# Worked example: change in volume per atom and density of states near the Fermi level of point defects in crystals that contain nickel

In this example, 13 point defects in crystals that contain nickel are compared. Their change in volume per atom and density of states near the Fermi level were calculated with PBEsol, using VASP.

| crystal | crystal structure | defect | change in volume (%) | DOS within 0.4 eV of the Fermi level (states/eV per atom) |
|---|---|---|---|---|
| Mn6Ni16Ge7 | Fm-3m | Si-doped, cell of 29 atoms | −0.957 | 0.6 |
| Zr2CoNiSi4 | Pm | 25% Hf | −0.305 | 0.4 |
| NiS | NiAs type | 5.56% P, −1.5% biaxial strain in the (0001) plane | −0.157 | 0.7 |
| Ni3Ge | Cu3Au type | 25% Ga | 0.038 | 0.9 |
| FeNi3 | Cu3Au type | 12.5% Zn | 0.183 | 0.8 |
| NiCu3 | Cu3Au type | 4.17% Mn | 0.482 | 0.5 |
| NiPt3Si4 | Pm | 6.25% As | 1.007 | 0.3 |
| Fe5Ni4Pt | P4/mmm | 20% Mn | 1.124 | 0.9 |
| CoNiPd | P3m1 | 11.1% Ag | 1.972 | 1.2 |
| Ni4Si3Ge | R3 | 12.5% Pd | 3.162 | 0.4 |
| CoNi3Si8 | Cmmm | 12.5% As | 3.768 | 0.3 |
| TlNi2S2 | I4/mmm | Sn-doped, cell of 25 atoms | 3.805 | 0.8 |
| MnNi | CsCl type | 25% Pt | 6.692 | 0.8 |

If the density of states near the Fermi level and the change in volume per atom of the crystals are compared, no clear pattern is found. The table can be split into the 4 crystals that contain silicon and the rest. The mean density of states near the Fermi level is 0.3 states/eV per atom for the first group and 0.8 states/eV per atom for the second.